Results for crystals of space group P2_1 that contain germanium: band gaps

My calculations with PBE in GPAW gave the band gaps of the 10 crystals of space group P2_1 that contain germanium shown in the table. For the geometry of each crystal I used structures relaxed earlier with r2SCAN. The mean atomic mass follows from the formula of each crystal and was not obtained from the calculations.

| crystal | mean atomic mass (u) | band gap (eV) |
|---|---|---|
| SiGeO4 | 27.5 | 4.728 |
| SiGeN2O | 28.9 | 3.935 |
| SiGeP2O | 35.7 | 1.336 |
| ZrGeO4 | 38.0 | 3.177 |
| SiGeAs2O | 53.3 | 0.982 |
| Co2SiGe | 54.6 | 0.000 |
| Ge4SnC | 70.2 | 0.444 |
| SiGe4Sn | 72.9 | 0.000 |
| PtRuSiGe | 99.2 | 0.000 |
| Ge4SnPb | 102.7 | 0.000 |

The band gap and the mean atomic mass mostly move in opposite directions: when the band gap is larger, the mean atomic mass is usually lower. For ZrGeO4 and SiGeP2O, the relation is reversed. The band gap of ZrGeO4 is larger (3.177 eV against 1.336 eV), but its mean atomic mass is higher (38.0 u against 35.7 u). The crystals SiGeN2O 3.935 eV, SiGeP2O 1.336 eV, SiGeAs2O 0.982 eV differ only in one element, which moves down a group. Along this series the band gap decreases every time. The 5 crystals that contain oxygen have a mean band gap of 2.832 eV, while the others have a mean of 0.089 eV.